Calculated mean nearest-neighbour distance and density for crystals of space group P-43m

This table gives computed mean nearest-neighbour distance and density for 9 crystals of space group P-43m. The calculations used revTPSS as implemented in VASP. The mean atomic mass follows from the composition. It is not an output of the calculations.

| crystal | mean atomic mass (u) | mean nearest-neighbour distance (Å) | density (g/cm³) |
|---|---|---|---|
| Be4Te3Se | 62.2 | 2.344 | 4.888 |
| Sn3C5 | 52.0 | 1.844 | 6.625 |
| Ge3As4 | 73.9 | 2.483 | 5.296 |
| Al3BAs4 | 48.9 | 2.268 | 3.967 |
| Mg4Te3Se | 69.9 | 2.689 | 3.624 |
| TaCu3S4 | 62.5 | 2.331 | 5.040 |
| Ga3InSb4 | 101.4 | 2.688 | 5.542 |
| Si3Ge5 | 55.9 | 2.419 | 4.235 |
| Hf3SnO8 | 65.2 | 2.072 | 9.790 |

Among these crystals, the mean nearest-neighbour distance is largest for Mg4Te3Se (2.689 Å). It is smallest for Sn3C5 (1.844 Å). In most cases, the crystals with a higher mean atomic mass also have a larger mean nearest-neighbour distance. Hf3SnO8 and Si3Ge5 form an exception. Hf3SnO8 leads in mean atomic mass, with 65.2 u against 55.9 u. Its mean nearest-neighbour distance is smaller nonetheless, with 2.072 Å against 2.419 Å.